Calculated volume per atom and density for 10 elemental crystals. Method PBEsol, program unnamed.

```
crystal  structure  volume per atom (Å³)  density (g/cm³)
C         graphite                   8.6             2.32
Zn        I4_1/amd                  16.1             6.76
Nb             P-1                  17.5             8.81
Nb          I4/mmm                  17.8             8.64
Os         diamond                  20.8            15.17
Sc             bcc                  23.9             3.12
Nb         diamond                  24.6             6.31
Yb        P6_3/mmc                  32.5             8.83
I           P6/mmm                  39.1             5.39
K             R-3m                  71.8             0.91
```

No clear relation between volume per atom and density in this table. Relation used: density = mean atomic mass / volume per atom. Units: u over Å³, times 1.6605 for g/cm³. K has the largest volume per atom in the table, 71.8 Å³. C has the smallest, 8.6 Å³.